# The volume per atom, band gap, maximum zone-centre phonon frequency without LO shift and minimum optical phonon frequency of crystals that contain scandium

For 6 crystals that contain scandium, we calculated the volume per atom, band gap, maximum zone-centre phonon frequency without LO shift and minimum optical phonon frequency with r2SCAN, using GPAW. The results are collected in the table that follows.

| crystal | structure | volume per atom (Å³) | band gap (eV) | max. phonon at Γ, no LO shift (cm⁻¹) | min. optical phonon at Γ (cm⁻¹) |
|---|---|---|---|---|---|
| ScGa3 | Cu3Au type | 16.966 | 0.0 | 256.69 | 133.6 |
| ScCdAg2 | Heusler | 18.899 | 0.0 | 201.31 | 95.4 |
| Sc2BeP2Te | P-6m2 | 24.183 | 0.7 | 909.77 | 64.5 |
| ScAl3C3 | P6_3/mmc | 11.622 | 0.3 | 841.39 | 56.0 |
| Sc2BeP2Se | P-6m2 | 22.343 | 0.8 | 922.46 | 51.5 |
| Sc3GeSn | Pm-3m | 24.994 | 0.0 | 395.81 | 36.6 |

As a rule of thumb, the band gap follows the maximum zone-centre phonon frequency without LO shift here. A crystal whose maximum zone-centre phonon frequency without LO shift is higher mostly has a band gap that is larger.